Listed below are 12 crystals of three elements together with their Fermi velocity and minimum optical phonon frequency, as calculated with PBEsol using the unnamed plane-wave code. The mean atomic mass in the table is not a calculated result but follows directly from the chemical formula.

```
crystal     structure  mean Fermi velocity (×10⁵ m/s)  min. optical phonon at Γ (cm⁻¹)  mean atomic mass (u)
TiAlN2         P4/mmm                             6.8                            282.9                 25.72
HfTiC2           R-3m                             5.7                            205.5                 62.59
AlCuRh   half-Heusler                             5.7                            198.5                 64.48
ZrTaB2         P4/mmm                             7.7                            168.6                 73.45
ZrNbSi2          R-3m                             3.8                            167.7                 60.08
Al2NiCu       Heusler                            10.2                            142.1                 44.05
HfTiN2            R3m                             4.8                            139.5                 63.59
CrFeSe2         P-3m1                             2.0                            104.5                 66.45
TaWN             P3m1                             6.3                             84.0                126.27
Nb2CoRu        P4/mmm                             2.9                             51.4                 86.45
InAgAu2          P3m1                            10.3                             48.0                154.16
ZnPbTe2          R-3m                             6.0                             21.9                131.94
```

Crystals with a higher mean atomic mass tend to have a lower minimum optical phonon frequency. AlCuRh and Al2NiCu run against this tendency. AlCuRh has the higher mean atomic mass of the two (64.48 u and 44.05 u), while its minimum optical phonon frequency is higher (198.5 cm⁻¹ and 142.1 cm⁻¹). A further exception is ZrTaB2 against HfTiN2: its mean atomic mass is higher (73.45 u against 63.59 u), yet its minimum optical phonon frequency is higher (168.6 cm⁻¹ against 139.5 cm⁻¹). Splitting the table by whether the crystals contain titanium gives a mean minimum optical phonon frequency of 209.3 cm⁻¹ for those 3 and 109.6 cm⁻¹ for the rest.